Crystals of space group P6/mmm: volume per atom, lattice parameter c and formation energy

For 6 crystals of space group P6/mmm I computed the volume per atom, lattice parameter c and formation energy using optB88-vdW as implemented in SIESTA 5.4.2. The values are collected below. The mean atomic mass is not a result of the calculations. It follows directly from the formula.

```
crystal,mean atomic mass (u),volume per atom (Å³),c (Å),formation energy (eV/atom)
PtPb,201.1,24.56,5.08,0.00
SrZn5,69.1,18.21,4.19,-0.27
CaZn5,61.2,16.87,4.16,-0.30
RhPb,155.1,22.10,4.58,-0.01
IrPb,199.7,22.51,4.63,0.40
LaZn5,77.6,17.71,4.21,-0.33
```

I see the formation energy and the volume per atom rising together in most cases: a crystal with a higher formation energy usually has a larger volume per atom. CaZn5 does not fit this: its formation energy is higher than that of LaZn5 (-0.30 eV/atom against -0.33 eV/atom), yet its volume per atom is smaller (16.87 Å³ against 17.71 Å³).